### Crystals of space group I4_1/amd: calculated elastic constant C12 and band gap

Below are elastic constant C12 and band gap for 7 crystals of space group I4_1/amd. All numbers come from r2SCAN calculations run in VASP.

| crystal | C12 (GPa) | band gap (eV) |
|---|---|---|
| Si | 110.59 | 0.00 |
| ZrSiSe4 | 25.92 | 1.10 |
| ZrSiS4 | 30.96 | 1.86 |
| TiO2 | 150.38 | 2.49 |
| ThGeO4 | 61.64 | 4.63 |
| ZrSiO4 | 66.28 | 5.23 |
| ThSiO4 | 49.07 | 5.63 |

The elastic constant C12 ranges from 25.92 GPa for ZrSiSe4 to 150.38 GPa for TiO2. Here the band gap gives no useful hint about the elastic constant C12. Mean elastic constant C12: 41.05 GPa for the 3 crystals that contain zirconium, 92.92 GPa for all others.